## Results for point defects in crystals that contain fluorine: substitution energy, distance to the site's neighbours, maximum gap near the Fermi level and change in volume per atom

The following table summarises the substitution energy, distance to the site's neighbours, maximum gap near the Fermi level and change in volume per atom obtained so far for 11 point defects in crystals that contain fluorine. Every value comes from a calculation with PBE, run in GPAW.

```
crystal    crystal structure                      defect  substitution energy (eV)  mean distance to neighbours (Å)  max. gap near the Fermi level (eV)  change in volume (%)
PbF2                    Pnma  Bi-doped, cell of 24 atoms                       2.5                             2.42                                 4.2                   0.3
CsKF2                 P4/mmm  Ba-doped, cell of 32 atoms                      -0.1                             2.64                                 4.8                   1.5
CsKGaAgF6              F-43m  Ba-doped, cell of 40 atoms                      -1.5                             2.92                                 2.2                   0.4
K2MgZnF6               Fm-3m  Cs-doped, cell of 30 atoms                       0.6                             2.97                                 5.4                   2.4
RbF                rock salt  Cs-doped, cell of 32 atoms                       0.1                             2.96                                 5.4                   1.4
CsCdF3      cubic perovskite  In-doped, cell of 40 atoms                       0.4                             2.20                                 2.9                   1.1
NaF                rock salt  Hg-doped, cell of 32 atoms                       4.5                             2.55                                 3.2                   4.4
Sr3CdF8                Pm-3m  Ca-doped, cell of 48 atoms                      -5.3                             2.44                                 5.0                   0.2
GaF3                    R-3c  Fe-doped, cell of 32 atoms                       1.8                             1.96                                 1.9                   1.4
CdPtF6                   R-3  In-doped, cell of 32 atoms                      -3.3                             2.10                                 2.0                   4.4
CaMgF4                P4/mmm  Si-doped, cell of 24 atoms                       6.9                             2.32                                 4.4                  -0.7
```

Among these crystals, Cs-doped K2MgZnF6 has the largest distance to the site's neighbours, at 2.97 Å, while Fe-doped GaF3 has the smallest, at 1.96 Å. As the maximum gap near the Fermi level becomes larger, the distance to the site's neighbours generally becomes larger as well, though a few crystals may depart from this pattern.

The comparison between Si-doped CaMgF4 and Ba-doped CsKGaAgF6 runs the other way. Although the maximum gap near the Fermi level of Si-doped CaMgF4 is larger, at 4.4 eV against 2.2 eV, its distance to the site's neighbours is smaller, at 2.32 Å against 2.92 Å. The mean distance to the site's neighbours of the 3 crystals that contain potassium is 2.84 Å. The crystals that remain have a mean distance to the site's neighbours of 2.37 Å. Defect energies are reported for neutral defects, with atoms exchanged against the pure elements.